Computed band gap and effective hole mass of crystals that contain germanium

The table lists 6 crystals that contain germanium with their band gap and effective hole mass, calculated with PBEsol in GPAW. The formula alone fixes the mean atomic mass, so this column is not a calculated result.

| crystal | structure | band gap (eV) | mean atomic mass (u) | hole mass (mₑ) |
|---|---|---|---|---|
| Ti3GeO8 | Immm | 1.383 | 28.7 | 2.00 |
| Mg2Zn2SiGeO8 | Imm2 | 2.460 | 29.1 | 1.16 |
| Si13Ge | Cm | 0.454 | 31.3 | 0.21 |
| Si9Ge | Cm | 0.444 | 32.5 | 0.21 |
| TiGeC2 | P3m1 | 1.310 | 36.1 | 1.28 |
| Si2Ge3Sn | C222_1 | 0.361 | 65.5 | 0.09 |

Among these crystals, Si2Ge3Sn has the smallest band gap, 0.361 eV, while that of Mg2Zn2SiGeO8 is largest, 2.460 eV. A larger effective hole mass tends to go with a larger band gap in this table. For Ti3GeO8 and Mg2Zn2SiGeO8, the effective hole mass is 2.00 mₑ and 1.16 mₑ, and the band gap is 1.383 eV and 2.460 eV. Here the crystal with the larger effective hole mass has the smaller band gap, against the tendency.